For 10 crystals that contain barium, the band gap and formation energy were calculated with PBE using CP2K 2026.2, and the results are given in the table. Unlike the other quantities, the mean atomic mass was not calculated but derived from the formula.

| crystal | mean atomic mass (u) | band gap (eV) | formation energy (eV/atom) |
|---|---|---|---|
| BaCuRuAs2 (I-4m2) | 90.36 | 0.00 | -0.47 |
| BaCaYTaO6 (F-43m) | 54.33 | 3.42 | -3.12 |
| BaZn2Ga2 (P4/nmm) | 81.51 | 0.00 | -0.34 |
| Ba2RuSnO6 (Fm-3m) | 59.04 | 0.00 | -1.85 |
| BaCdSb2 (I4/mmm) | 123.31 | 0.00 | -0.62 |
| Ba3BiN (P6_3/mmc) | 127.00 | 0.60 | -0.84 |
| Ba2NbRuO6 (Fm-3m) | 56.46 | 0.00 | -2.40 |
| BaPb3Se2S2 (R-3m) | 122.62 | 0.85 | -0.90 |
| Ba2Si3 (Imm2) | 71.78 | 0.00 | -0.26 |
| Ba3ZrTi2O9 (P4/mmm) | 49.53 | 1.67 | -3.14 |

An inverse relation between formation energy and band gap is seen: the crystals with a higher formation energy mostly show a smaller band gap. Counter to the trend, Ba3BiN shows a band gap of 0.60 eV, which is larger than the 0.00 eV found for Ba2NbRuO6, even though Ba3BiN has the higher formation energy (-0.84 eV/atom against -2.40 eV/atom).